Each row of the table is one of 10 crystals that contain gallium. The columns give volume per atom, effective hole mass and effective electron mass, calculated with PBEsol and the program VASP.

| crystal | structure | volume per atom (Å³) | hole mass (mₑ) | electron mass (mₑ) |
|---|---|---|---|---|
| Ga2GeSe | I-42d | 23.608 | 0.065 | 0.02 |
| Ga5SbAs3P | Cm | 23.203 | 0.067 | 0.03 |
| Al2Ga2InSb5 | C2 | 29.975 | 0.080 | 0.03 |
| Al3GaSbAs3 | R3m | 24.366 | 0.158 | 0.09 |
| Ga5InN6 | P31m | 11.971 | 0.371 | 0.14 |
| ScGa5N6 | Cm | 11.828 | 1.240 | 0.21 |
| Al3Ga3P2N4 | Cm | 13.454 | 0.779 | 0.21 |
| ScAl4Ga2InO12 | P1 | 10.699 | 4.410 | 0.34 |
| Y7GaN8 | P-6m2 | 16.169 | 0.318 | 0.47 |
| Ga4CdSnO8 | F-43m | 11.930 | 1.128 | 0.65 |

The volume per atom ranges from 10.699 Å³ for ScAl4Ga2InO12 to 29.975 Å³ for Al2Ga2InSb5. So Al2Ga2InSb5 has the largest value, and ScAl4Ga2InO12 has the smallest. Compare any two crystals in the table. In most cases, the one with the larger volume per atom has the smaller effective hole mass.

Al2Ga2InSb5 and Ga2GeSe run against this tendency. Although Al2Ga2InSb5 has the larger volume per atom (29.975 Å³, compared with 23.608 Å³ for Ga2GeSe), its effective hole mass of 0.080 mₑ is larger than the 0.065 mₑ of Ga2GeSe. Next, compare Al3GaSbAs3 with Ga5SbAs3P. This comparison also goes against the tendency. The volume per atom is 24.366 Å³ for Al3GaSbAs3 and 23.203 Å³ for Ga5SbAs3P, so the volume per atom of Al3GaSbAs3 is larger. The effective hole mass is 0.158 mₑ for Al3GaSbAs3 and 0.067 mₑ for Ga5SbAs3P. Thus the effective hole mass of Al3GaSbAs3 is larger than that of Ga5SbAs3P. Some crystals here contain antimony, namely 3 of them. Their volume per atom averages 25.848 Å³. The rest average 14.237 Å³.